## Crystals with the Heusler structure and their lattice parameter a, density and formation energy

The calculations cover 6 crystals with the Heusler structure. They were run with HSE06 in the unnamed plane-wave code. The table collects the resulting lattice parameter a, density and formation energy. The mean atomic mass is not a calculated result. It follows directly from the formula.

| crystal | a (Å) | mean atomic mass (u) | density (g/cm³) | formation energy (eV/atom) |
|---|---|---|---|---|
| TiTaW2 | 6.3905 | 149.1 | 15.2 | 0.0509 |
| Ta2RuW | 6.3712 | 161.7 | 16.6 | -0.4102 |
| NiPd2Sn | 6.2119 | 97.6 | 10.8 | -0.4529 |
| Al2NiPt | 5.9485 | 76.9 | 9.7 | -0.9363 |
| V2FeMo | 5.8806 | 63.4 | 8.3 | 0.1381 |
| LiCo2Si | 5.3820 | 38.2 | 6.5 | -0.1994 |

For these crystals, the formation energy and the density appear unrelated. The formation energy is highest for V2FeMo (0.1381 eV/atom). It is lowest for Al2NiPt (-0.9363 eV/atom).